### Computed volume per atom and elastic constant C33 for a set of crystals of space group R3m

What follows is a table of volume per atom and elastic constant C33 for 14 crystals of space group R3m, computed with UPET at the PET-OMat-S level. No calculation is needed for the mean atomic mass, which is obtained from the composition given by the formula.

```
crystal      mean atomic mass (u)  volume per atom (Å³)  C33 (GPa)
TiSiC2                         25                 11.93     347.70
YSc3AlN5                       32                 11.54     414.15
BSbN2                          40                 10.75     161.64
Si2Ge2PbC5                     47                 12.68     412.22
CoNiPdPtSi8                    54                 14.62     198.21
Hf2Ti2NbN5                     62                 10.73     406.55
Al2Ga2InAs5                    68                 24.83     121.91
Ti2Al3PtRu4                    78                 14.11     337.58
GaIn4As3N2                     78                 22.94     130.82
In4BSb2P3                      81                 27.05     109.84
HfFe2MoSb2                    105                 17.81     222.86
ZnTlAsSe                      106                 28.09      82.77
In5Sb4P                       109                 34.47      80.07
CuBiTe2                       132                 33.39      61.42
```

Looking at the volume per atom and the elastic constant C33 side by side, one tends to fall as the other rises: a larger volume per atom mostly comes with a lower elastic constant C33. An example that runs the other way is Si2Ge2PbC5, whose volume per atom of 12.68 Å³ is larger than the 10.75 Å³ of BSbN2, while its elastic constant C33, 412.22 GPa, is higher than the 161.64 GPa found for BSbN2. The crystals YSc3AlN5 and Hf2Ti2NbN5 likewise depart from the tendency. Although YSc3AlN5 has the larger volume per atom of the two, 11.54 Å³ against 10.73 Å³ for Hf2Ti2NbN5, it shows the higher elastic constant C33, 414.15 GPa against 406.55 GPa. With volumes per atom of 10.75 Å³ and 10.73 Å³, BSbN2 and Hf2Ti2NbN5 are almost alike in this respect, yet their elastic constants C33 differ clearly, at 161.64 GPa and 406.55 GPa.